For 10 films that contain selenium, surface energy and band gap were calculated with PBEsol, using VASP.

```
crystal            crystal structure    film  surface energy (J/m²)  band gap (eV)
AlCuSe2(110)                   I-42d   5.9 Å                   0.41           0.63
PdSeS(100)                    Pca2_1  11.5 Å                   0.63           0.00
Sn4Pb2Te3Se3(110)               P2/m   3.8 Å                   0.48           0.26
SnPb5Se6(010)                   C2/m  12.9 Å                   0.38           0.54
CdPbSeS(11-20)                   R3m   4.0 Å                   0.18           1.70
Bi2TeSe(11-20)                  R-3m   4.7 Å                   0.40           0.24
Pb6SeS5(10-10)                 P-3m1  10.9 Å                   0.47           0.74
La2SeO2(11-20)                 P-3m1   8.1 Å                   0.86           2.16
HfSe2(001)                    P2_1/c   6.5 Å                   0.43           1.14
LiBiTeSe(100)                 Pmn2_1   4.4 Å                   0.19           1.22
```

Surface energy ranges from 0.18 J/m² for CdPbSeS(11-20) to 0.86 J/m² for La2SeO2(11-20). The band gap does not follow the surface energy in any clear way here.